The table lists maximum atomic spin moment and substitution energy for 9 point defects in crystals that contain sulfur, all calculated with r2SCAN+D3(BJ) in GPAW.

| crystal | crystal structure | defect | max. spin moment of an atom (μB) | substitution energy (eV) |
|---|---|---|---|---|
| MoSeS | P-6m2 | Sc-doped, cell of 24 atoms | 0.2 | -0.2 |
| GeS2 | P4_2/nmc | Cr-doped, cell of 24 atoms | 2.0 | -0.1 |
| HfSnS4 | P3m1 | P-doped, cell of 24 atoms | 0.2 | 3.1 |
| GaS | R-3m | Ge-doped, cell of 28 atoms | 0.1 | 2.3 |
| BiSI | Pnma | Se-doped, cell of 24 atoms | 0.3 | 1.8 |
| Sb2S3 | Pnma | Bi-doped, cell of 40 atoms | 0.2 | 2.0 |
| SnS2 | CdI2 type | Ta-doped, cell of 27 atoms | 0.4 | -1.2 |
| SbSI | Pnma | Sn-doped, cell of 24 atoms | 0.2 | 0.2 |
| WMoSeS3 | P3m1 | Fe-doped, cell of 24 atoms | 2.4 | 3.2 |

No clear trend links the substitution energy to the maximum atomic spin moment here. Of all entries, Fe-doped WMoSeS3 shows the highest substitution energy (3.2 eV) and Ta-doped SnS2 the lowest (-1.2 eV). All defects here are neutral, and their energies are for exchange of atoms with the pure elements.